The table below lists the distance to the site's neighbours, maximum atomic spin moment, change in volume per atom and maximum gap near the Fermi level I have calculated so far for 9 point defects in crystals that contain indium, using PBEsol in the unnamed plane-wave code.

```
crystal     crystal structure                                                              defect  mean distance to neighbours (Å)  max. spin moment of an atom (μB)  change in volume (%)  max. gap near the Fermi level (eV)
InBiO3                    R3c                                          Ti-doped, cell of 40 atoms                            2.088                             0.545                -2.666                               2.576
In2Si2O7                 C2/m                                          Ge-doped, cell of 33 atoms                            2.099                             0.239                -0.973                               2.019
CuInS2                  I-42d                                           W-doped, cell of 40 atoms                            2.291                             0.508                -0.921                               0.293
AlGa2InAs4              P-4m2                                          Ti-doped, cell of 32 atoms                            2.493                             0.652                -0.892                               0.454
InPS4                      C2                    25% As, +0.75% biaxial strain in the (100) plane                            2.309                             0.254                -0.690                               0.648
ScInCu2O4               P-3m1  Zn-doped, −1% biaxial strain in the (0001) plane, cell of 32 atoms                            2.120                             0.097                -0.607                               1.285
Mg2InPN4               Pmn2_1                                          Ge-doped, cell of 64 atoms                            1.899                             0.099                -0.550                               1.500
In2O3                    R-3c                                                            3.57% Li                            2.255                             0.163                -0.291                               1.183
AlGa2InO6                  Cm                                          Zn-doped, cell of 40 atoms                            1.974                             0.191                 0.636                               1.718
```

I see a general tendency for a larger maximum gap near the Fermi level to go with a smaller distance to the site's neighbours. I note an exception in Ti-doped InBiO3 compared with Ge-doped Mg2InPN4: its maximum gap near the Fermi level is larger (2.576 eV versus 1.500 eV), while its distance to the site's neighbours is larger (2.088 Å versus 1.899 Å). Ti-doped InBiO3 comes out with the largest maximum gap near the Fermi level in the table, 2.576 eV, while the smallest maximum gap near the Fermi level, 0.293 eV, belongs to W-doped CuInS2.